The table below lists the effective hole mass, effective electron mass and minimum direct gap of 9 crystals that contain lithium, as calculated with optB88-vdW in CP2K. All calculations were performed on structures previously relaxed with PBEsol. It should be noted that the mean atomic mass is taken from the formula rather than from the calculations.

| crystal | hole mass (mₑ) | mean atomic mass (u) | electron mass (mₑ) | minimum direct gap (eV) |
|---|---|---|---|---|
| LiAlO2 (P4_12_12) | 2.6 | 16.48 | 0.48 | 4.81 |
| LiCuCl2 (P4/mmm) | 1.8 | 35.35 | 0.35 | 1.50 |
| Li4TiS4 (I-42m) | 1.8 | 22.65 | 1.08 | 2.82 |
| LiGaO2 (P4_12_12) | 1.7 | 27.17 | 0.41 | 3.33 |
| Li6HS2Br (C2) | 1.4 | 18.67 | 0.49 | 4.03 |
| LiInO2 (P4_12_12) | 1.2 | 38.44 | 0.34 | 1.80 |
| LiAuCl2 (P4/mmm) | 0.8 | 68.70 | 0.28 | 0.66 |
| LiInCl2 (P4/mmm) | 0.8 | 48.16 | 0.40 | 2.69 |
| LiGaTe2 (I-42d) | 0.3 | 82.97 | 0.20 | 1.68 |

As a rule, the crystals with the larger effective electron mass are those with the lower mean atomic mass. Li4TiS4 and LiAlO2 run against this tendency. Although Li4TiS4 has the larger effective electron mass (1.08 mₑ, compared with 0.48 mₑ for LiAlO2), its mean atomic mass of 22.65 u is higher than the 16.48 u of LiAlO2. Along LiAlO2 0.48 mₑ, LiGaO2 0.41 mₑ, LiInO2 0.34 mₑ, where only one element moves down its group, each step is accompanied by a fall in the effective electron mass.